The table lists work function and density of states near the Fermi level for 13 films with (100) faces, calculated with PBE in GPAW. Structures were relaxed beforehand with LDA.

```
crystal	crystal structure	film	work function (eV)	DOS within 0.2 eV of the Fermi level (states/eV per atom)
YB4(100)	P4/mbm	3.5 Å	3.482	0.3
Ag2PdSn(100)	Pmmn	9.2 Å	4.604	0.4
NiSi(100)	–	10 Å, Si at the surface	4.800	0.4
AlNi4Si3(100)	–	10 Å, Al at the surface	4.114	0.4
TiTaAl4(100)	P2/m	12.1 Å	4.106	0.5
Al6CuIrMo(100)	I4mm	4.0 Å	4.141	0.6
VO2(100)	–	11 Å, O at the surface	5.692	0.6
Ti3MoN2(100)	Imm2	4.1 Å	3.408	0.8
YAg2(100)	I4/mmm	5.4 Å	3.578	0.8
ZrVSi2(100)	Pmn2_1	7.3 Å	3.908	0.8
W3Mo2(100)	C2/m	6.4 Å	4.334	1.0
WMo(100)	Cmmm	9.4 Å	4.032	1.0
Al2CoRu(100)	P2_1	9.3 Å	4.436	1.2
```

Sorting by work function gives no recognizable pattern in density of states near the Fermi level. A pair close in work function is TiTaAl4(100) and WMo(100) (4.106 eV, 4.032 eV). Their densities of states near the Fermi level are 0.5 states/eV per atom and 1.0 states/eV per atom. The work function ranges from 3.408 eV for Ti3MoN2(100) to 5.692 eV for VO2(100).